### Crystals of space group P3m1: effective electron mass and minimum direct gap

We calculated the effective electron mass and minimum direct gap of 11 crystals of space group P3m1 with LAK. The calculations used VASP. The table gives the results. Mean atomic masses are taken from the formula alone.

```json
[
  {"crystal": "Cd6Te3Se2S", "electron mass (mₑ)": 0.1, "mean atomic mass (u)": 103.9, "minimum direct gap (eV)": 0.58},
  {"crystal": "Al2InSb3", "electron mass (mₑ)": 0.1, "mean atomic mass (u)": 89.0, "minimum direct gap (eV)": 0.99},
  {"crystal": "MgZnSe2", "electron mass (mₑ)": 0.2, "mean atomic mass (u)": 61.9, "minimum direct gap (eV)": 2.54},
  {"crystal": "Zn2SeS", "electron mass (mₑ)": 0.2, "mean atomic mass (u)": 60.4, "minimum direct gap (eV)": 2.33},
  {"crystal": "HfSiC2", "electron mass (mₑ)": 0.7, "mean atomic mass (u)": 57.6, "minimum direct gap (eV)": 1.51},
  {"crystal": "Si4GeSn", "electron mass (mₑ)": 0.3, "mean atomic mass (u)": 50.6, "minimum direct gap (eV)": 0.79},
  {"crystal": "MgZn2SeS2", "electron mass (mₑ)": 0.2, "mean atomic mass (u)": 49.7, "minimum direct gap (eV)": 2.56},
  {"crystal": "GaCuS2", "electron mass (mₑ)": 0.3, "mean atomic mass (u)": 49.3, "minimum direct gap (eV)": 1.08},
  {"crystal": "MgGeN2", "electron mass (mₑ)": 0.2, "mean atomic mass (u)": 31.2, "minimum direct gap (eV)": 0.76},
  {"crystal": "TiSiC2", "electron mass (mₑ)": 0.8, "mean atomic mass (u)": 25.0, "minimum direct gap (eV)": 1.36},
  {"crystal": "Sc2BN3", "electron mass (mₑ)": 0.3, "mean atomic mass (u)": 23.8, "minimum direct gap (eV)": 2.24}
]
```

The minimum direct gap ranges from 0.58 eV for Cd6Te3Se2S to 2.56 eV for MgZn2SeS2. Here, knowing the effective electron mass says little about the minimum direct gap. On average, the minimum direct gap is 2.48 eV for the 3 crystals that contain zinc. For the rest, it is 1.16 eV.